This table contains electron affinity, ionisation energy and band gap of 6 films with (110) faces. The values come from PBEsol calculations run in GPAW 26.7.0.

```
crystal      crystal structure                     film  electron affinity (eV)  ionisation energy (eV)  band gap (eV)
HgTe(110)                    –  12 Å, Te at the surface                    4.42                   4.843            0.4
InN(110)           zinc blende                   10.6 Å                    4.86                   5.289            0.4
ZnTe(110)          zinc blende                   12.9 Å                    3.46                   5.141            1.7
RbInS2(110)              I-42d                    7.8 Å                    2.78                   4.834            2.0
Si(110)                   C2/m          6.5 Å, H-capped                    3.12                   5.169            2.1
CsF(110)             rock salt                   10.5 Å                    0.81                   5.166            4.4
```

Crystals with a larger electron affinity tend to have a smaller band gap. The tendency does not hold for Si(110) compared with RbInS2(110). With electron affinity values of 3.12 eV and 2.78 eV, their band gaps are 2.1 eV and 2.0 eV, so the band gap of Si(110) is larger.